## Results for crystals of space group R-3c: minimum direct gap and lattice parameter a

The following table gives calculated values for 6 crystals of space group R-3c: the minimum direct gap and lattice parameter a, obtained with r2SCAN in the unnamed code. The mean atomic mass is simply worked out from the formula, not obtained from the calculations.

| crystal | mean atomic mass (u) | minimum direct gap (eV) | a (Å) |
|---|---|---|---|
| LaAlO3 | 42.8 | 4.4 | 5.368 |
| LuAlO3 | 50.0 | 6.0 | 5.225 |
| ScAlO3 | 24.0 | 4.5 | 5.118 |
| In2O3 | 55.5 | 1.8 | 5.508 |
| Al2O3 | 20.4 | 7.1 | 4.759 |
| LaCoO3 | 49.2 | 0.6 | 5.423 |

No crystal in the table has a lattice parameter a above that of In2O3, which is 5.508 Å, and none has one below that of Al2O3, which is 4.759 Å. There is a general trend in the table. When the minimum direct gap is larger, the lattice parameter a is in most cases smaller. An exception can be seen in LuAlO3 and ScAlO3. With a minimum direct gap of 6.0 eV against 4.5 eV, LuAlO3 has the larger minimum direct gap, and still its lattice parameter a is larger: 5.225 Å against 5.118 Å for ScAlO3.